Values of Poisson's ratio, elastic constant C12 and density are given for 12 crystals that contain molybdenum. All were obtained from PET-MAD-S 1.6 calculations performed with UPET.

| crystal | structure | Poisson's ratio | C12 (GPa) | density (g/cm³) |
|---|---|---|---|---|
| Nb5MoB3C3 | P3m1 | 0.3544 | 205.91 | 7.47 |
| Rh9Mo | P-6m2 | 0.3102 | 159.13 | 12.15 |
| Ta2W2Mo | I4mm | 0.3179 | 137.39 | 16.49 |
| TaW2Mo3 | P4/mmm | 0.2927 | 133.27 | 14.31 |
| MoP | I4_1md | 0.2594 | 132.99 | 7.29 |
| VMoC | I-4m2 | 0.2971 | 128.17 | 7.41 |
| NbWMo2 | Heusler | 0.2756 | 113.47 | 11.95 |
| TaNbMo2 | Heusler | 0.3011 | 102.83 | 11.50 |
| TiAlMo2C2 | P6_3/mmc | 0.2573 | 95.03 | 6.59 |
| La2TiMoN4 | P-6m2 | 0.2603 | 94.75 | 7.70 |
| MoSn3S8 | R-3m | 0.2456 | 22.36 | 4.15 |
| MoTeO6 | P4/mmm | 0.2457 | 16.63 | 4.88 |

Of the crystals listed, Nb5MoB3C3 has the highest Poisson's ratio (0.3544) and MoSn3S8 the lowest (0.2456). In general, the Poisson's ratio is higher where the elastic constant C12 is higher. Contrary to this tendency, the Poisson's ratio of MoP (0.2594) is lower than that of TaNbMo2 (0.3011), even though the elastic constant C12 of MoP (132.99 GPa) is higher than that of TaNbMo2 (102.83 GPa).